For 14 crystals that contain selenium, the table gives Young's modulus and Poisson's ratio as calculated with Stillinger-Weber in LAMMPS 22 Jul 2025.

| crystal | structure | Young's modulus (GPa) | Poisson's ratio |
|---|---|---|---|
| Hg4TeSeS2 | Cm | 51.28 | 0.3470 |
| CdHg5Te2Se2S2 | C2 | 49.98 | 0.3356 |
| ZnCdHg4Te3Se3 | Cm | 50.77 | 0.3305 |
| Cd3Hg3Te3SeS2 | Cm | 53.91 | 0.3193 |
| Zn2CdTe2Se | I-4m2 | 62.62 | 0.3131 |
| Zn2CdHgTe2Se2 | Pc | 61.18 | 0.3104 |
| Zn2Cd2Te3Se | Fmm2 | 61.19 | 0.3092 |
| Zn3CdTe2Se2 | Cmm2 | 74.63 | 0.3054 |
| Cd2Hg2SeS3 | Pmm2 | 77.23 | 0.2902 |
| ZnCdSe2 | R3m | 77.27 | 0.2863 |
| Cd4HgTeSe4 | Cm | 65.55 | 0.2833 |
| Cd4Te2SeS | Pm | 64.50 | 0.2767 |
| Cd3HgSe2S2 | Pmm2 | 80.50 | 0.2675 |
| Cd6TeSe3S2 | Pm | 78.36 | 0.2563 |

Cd3HgSe2S2 shows the highest Young's modulus here (80.50 GPa), CdHg5Te2Se2S2 the lowest (49.98 GPa). Crystals with a higher Poisson's ratio mostly have a lower Young's modulus, though not without exceptions. Compare Cd2Hg2SeS3 with Cd4Te2SeS: Cd2Hg2SeS3 has the higher Poisson's ratio, 0.2902 against 0.2767, and still its Young's modulus (77.23 GPa) is higher than that of Cd4Te2SeS (64.50 GPa). On average, the Young's modulus is 61.27 GPa for the 11 crystals that contain tellurium and 78.33 GPa for the others.